Each row of the table is one of 15 crystals that contain oxygen, and the columns give the maximum zone-centre phonon frequency without LO shift, density, minimum optical phonon frequency and mean nearest-neighbour distance. All values come from calculations with PBE+D3(BJ), run in the unnamed plane-wave code.

| crystal | structure | max. phonon at Γ, no LO shift (cm⁻¹) | density (g/cm³) | min. optical phonon at Γ (cm⁻¹) | mean nearest-neighbour distance (Å) |
|---|---|---|---|---|---|
| WO2 | P6_3/mmc | 711.92 | 10.4 | 21 | 2.045 |
| NaBiO2 | P4mm | 384.48 | 7.2 | 164 | 2.248 |
| LiBiO2 | P-6m2 | 361.87 | 6.6 | −40 | 2.279 |
| KBiO2 | P4mm | 313.41 | 6.6 | 145 | 2.333 |
| SnSb2O6 | R3 | 682.38 | 5.6 | 99 | 2.047 |
| ZnCu3O4 | I4mm | 570.33 | 5.6 | 94 | 1.945 |
| ZnSn2O3 | P2_1/m | 538.62 | 5.6 | 41 | 2.082 |
| CeSO | P3m1 | 444.49 | 5.4 | 25 | 2.458 |
| Nb2O5 | P2_1/m | 971.21 | 4.9 | 89 | 1.843 |
| Mg2SiSnO6 | R3 | 692.84 | 4.8 | 194 | 1.885 |
| MgGeO3 | P4mm | 753.75 | 4.2 | −62 | 1.866 |
| HfSiO4 | F-43m | 1054.70 | 3.2 | 19 | 1.681 |
| CrMoSO5 | Pm | 1007.74 | 3.1 | 41 | 1.723 |
| KCuH2O2 | C2 | 3550.15 | 2.7 | −82 | 1.399 |
| LiH3CO3 | Pna2_1 | 3383.19 | 1.5 | 50 | 1.207 |

The highest density in the table belongs to WO2, at 10.4 g/cm³. The lowest belongs to LiH3CO3, at 1.5 g/cm³. Crystals with a larger mean nearest-neighbour distance mostly have a higher density as well, though not in every case. Not every pair follows the trend. CeSO, whose mean nearest-neighbour distance is larger than that of WO2 (2.458 Å versus 2.045 Å), has a density of 5.4 g/cm³, which is lower than the 10.4 g/cm³ found for WO2. With a mean nearest-neighbour distance of 2.045 Å for WO2 and 2.082 Å for ZnSn2O3, the two are close in this respect. Their density, however, differs clearly, at 10.4 g/cm³ against 5.6 g/cm³. If the table is split into the 3 crystals that contain bismuth and the rest, the mean density is 6.8 g/cm³ for the first group and 4.8 g/cm³ for the second. Some entries in the phonon frequency column are negative. These stand for imaginary frequencies, and they show that the structure, as given, is not stable.